**Crystals of space group R3m: computed density of states near the Fermi level and Fermi velocity**

This entry collects density of states near the Fermi level and Fermi velocity of 10 crystals of space group R3m, each obtained with PBEsol in VASP.

| crystal | DOS within 0.2 eV of the Fermi level (states/eV per atom) | mean Fermi velocity (×10⁵ m/s) |
|---|---|---|
| CdRuAs2 | 0.8 | 3.6 |
| MgSiSb2 | 0.4 | 3.7 |
| GeSnSb2 | 0.4 | 7.3 |
| ZrHfCO | 0.3 | 6.9 |
| BeCdTeSe | 0.3 | 5.7 |
| PdSnSb2 | 0.4 | 7.1 |
| TiBeTeC | 0.6 | 3.4 |
| HfVN2 | 0.7 | 2.6 |
| SiGe2C | 0.3 | 8.6 |
| NbGaGeC | 0.6 | 4.0 |

Among these crystals, the highest Fermi velocity belongs to SiGe2C and the lowest Fermi velocity to HfVN2. A higher Fermi velocity generally goes with a lower density of states near the Fermi level across these crystals. GeSnSb2 and BeCdTeSe go against this tendency: GeSnSb2 has the higher Fermi velocity (7.3 ×10⁵ m/s against 5.7 ×10⁵ m/s), yet its density of states near the Fermi level is higher (0.4 states/eV per atom against 0.3 states/eV per atom).